**Table of outward shift of the neighbours, defect formation energy and maximum shift of a host atom for tellurium vacancies**

The table lists the outward shift of the neighbours, defect formation energy and maximum shift of a host atom of 10 tellurium vacancies, calculated with PET-OMat-S+D3(BJ) in UPET 0.3.1.

```
crystal,crystal structure,defect,mean outward shift of neighbours (Å),defect formation energy (eV),max. shift of a host atom (Å)
ZnTe,P6_3mc,"Te vacancy (site 2 of 2), cell of 31 atoms",-0.2,3.1,1.1
Zn4Cd2Te3S3,Cm,"Te vacancy (site 1 of 3), cell of 35 atoms",-0.1,2.5,1.4
GaInTe2,P-6m2,"Te vacancy (next to 3 Ga), cell of 31 atoms",0.9,2.2,0.9
Ga3InTe2S2,P3m1,"Te vacancy (site 2 of 2), cell of 31 atoms",-0.4,2.1,0.4
Bi3SbTe6,–,"Te vacancy (site 3 of 6), sheet, cell of 19 atoms",-0.2,2.1,0.5
GeSnBi4Te4Se4,–,"Te vacancy (site 4 of 4), sheet, cell of 27 atoms",-0.2,1.9,0.5
Bi4Te3S3,Cm,"Te vacancy (next to 6 Bi), cell of 29 atoms",-0.2,1.7,0.4
HgZnTe2,R3m,"Te vacancy (next to 3 Hg and 1 Zn), +2.4% biaxial strain in the (0001) plane, cell of 27 atoms",-0.5,1.7,0.9
Sb2TeSe2,R3m,"Te vacancy, +2% biaxial strain in the (0001) plane, cell of 34 atoms",-0.1,1.7,0.2
Bi2Te3,R-3m,"Te vacancy (6-fold site), −2.25% biaxial strain in the (0001) plane, cell of 34 atoms",-0.1,1.5,0.2
```

The values of defect formation energy span from 3.1 eV for the Te vacancy in ZnTe down to 1.5 eV for the Te vacancy in Bi2Te3. As a tendency, the defect formation energy increases with the maximum shift of a host atom.

The tendency does not hold for the Te vacancy in HgZnTe2 and the Te vacancy in Ga3InTe2S2. Although the Te vacancy in HgZnTe2 has a larger maximum shift of a host atom, 0.9 Å against 0.4 Å, its defect formation energy of 1.7 eV is lower than the 2.1 eV of the Te vacancy in Ga3InTe2S2. Averaged over the 3 crystals that contain zinc, the defect formation energy is 2.4 eV. The remaining crystals average 1.9 eV. Only neutral defects are included. Atoms added or removed are exchanged with the pure elements.